This table holds calculated values of the minimum optical phonon frequency, Debye temperature and elastic constant C13 for 7 crystals of three elements, obtained with SevenNet-0 in SevenNet.

| crystal | min. optical phonon at Γ (cm⁻¹) | elastic Debye temperature (K) | C13 (GPa) |
|---|---|---|---|
| ZnBeS2 (I-42d) | 104.9 | 435.4 | 58 |
| NaCaO2 (P4/mmm) | 150.8 | 476.5 | 38 |
| TaNbN (P3m1) | 123.5 | 364.7 | 198 |
| Hf2Nb2C3 (I4/mmm) | 105.2 | 431.4 | 129 |
| Rb2Sn2O5 (P4/mmm) | 81.2 | 345.9 | 31 |
| Ce2GdO3 (P-3m1) | 89.5 | 348.8 | 138 |
| CoWGe (P-62m) | 40.3 | 268.0 | 221 |

The Debye temperature is highest for NaCaO2, at 476.5 K, and lowest for CoWGe, at 268.0 K. On the whole, the minimum optical phonon frequency rises with the Debye temperature, with some exceptions. Compared with TaNbN, ZnBeS2 has a higher Debye temperature, 435.4 K against 364.7 K, but a minimum optical phonon frequency that is lower, 104.9 cm⁻¹ against 123.5 cm⁻¹.